Calculated work function and density of states near the Fermi level of films with (11-20) faces

Each of the 10 films with (11-20) faces in the table was calculated with PBEsol using CP2K 2026.2, and the columns give their work function and density of states near the Fermi level. The geometries entering these calculations come from an earlier relaxation with r2SCAN.

\begin{tabular}{lrrrr}
\hline
crystal & crystal structure & film & work function (eV) & DOS within 0.2 eV of the Fermi level (states/eV per atom) \\
\hline
NbAlN2(11-20) & R-3m & 4.3 Å & 4.0 & 0.328 \\
Al3NiPt(11-20) & P3m1 & 4.1 Å & 4.7 & 0.647 \\
Ag3Pd(11-20) & P-6m2 & 4.2 Å & 4.5 & 0.444 \\
Cd2SeS(11-20) & R-3m & 5.9 Å & 5.0 & 0.428 \\
PtRu(11-20) & WC type & 5.5 Å & 5.1 & 1.727 \\
ScTaN2(11-20) & P6\_3/mmc & 7.6 Å & 3.5 & 0.386 \\
NiIrSi4(11-20) & R-3m & 3.9 Å & 4.8 & 0.445 \\
NbSiC2(11-20) & R3m & 8.0 Å & 4.1 & 0.295 \\
CuAuSnBi(11-20) & P3m1 & 6.5 Å & 4.6 & 0.511 \\
CoNiSi3Ge(11-20) & R3m & 5.7 Å & 5.0 & 0.581 \\
\hline
\end{tabular}

The work function ranges from 3.5 eV for ScTaN2(11-20) to 5.1 eV for PtRu(11-20). There is a general tendency in the table for the work function to be larger when the density of states near the Fermi level is higher. An exception is found in CuAuSnBi(11-20) and Cd2SeS(11-20), where the crystal with the higher density of states near the Fermi level, CuAuSnBi(11-20) (0.511 states/eV per atom against 0.428 states/eV per atom), has the smaller work function, 4.6 eV against 5.0 eV.